## Band gaps for a set of crystals that contain germanium

For 17 crystals that contain germanium, the band gaps were calculated with DD-r2SCANH, using VASP, and are collected in the table that follows. The structures on which these results rest had been relaxed with r2SCAN beforehand. The mean atomic mass requires no calculation of the kind described above, since it is fixed by the formula.

```
crystal                mean atomic mass (u)  band gap (eV)
ZrPtGe (half-Heusler)                 119.6          1.580
GeSe2 (C222_1)                         76.9          2.305
Ba6GeO8 (Fm-3m)                        68.3          2.864
Hf3GeO8 (Cmmm)                         61.3          3.338
HfGeO4 (Cmmm)                          52.5          4.207
GeS2 (I-42d)                           45.6          4.097
ZrGeO4 (I4_1/a)                        38.0          6.695
HfSi3Ge2N8 (Cc)                        37.1          5.290
HfSi2GeO8 (Pm)                         36.3          4.772
GeO2 (Pbca)                            34.9          5.124
GeO2 (C2/m)                            34.9          5.314
Si3Ge2SnN8 (Cc)                        32.9          5.134
ZrSi3Ge2N8 (Cc)                        30.9          5.158
Ca6GeO8 (Fm-3m)                        29.4          5.509
ZrSi2GeO8 (Pm)                         29.0          4.139
Si2GeO6 (C2)                           25.0          9.185
Si3GeO8 (Cmmm)                         23.7          7.686
```

The band gap ranges from 1.580 eV for ZrPtGe to 9.185 eV for Si2GeO6. A higher mean atomic mass is generally accompanied by a smaller band gap in this table. Consider, as a counterexample, ZrGeO4 and ZrSi2GeO8. The mean atomic mass is 38.0 u for ZrGeO4 and 29.0 u for ZrSi2GeO8, whereas the band gap is 6.695 eV and 4.139 eV, so the band gap of ZrGeO4 is larger despite its higher mean atomic mass. If we separate the 7 crystals that contain silicon from the rest, we find a mean band gap of 5.909 eV for them and of 4.103 eV for the others.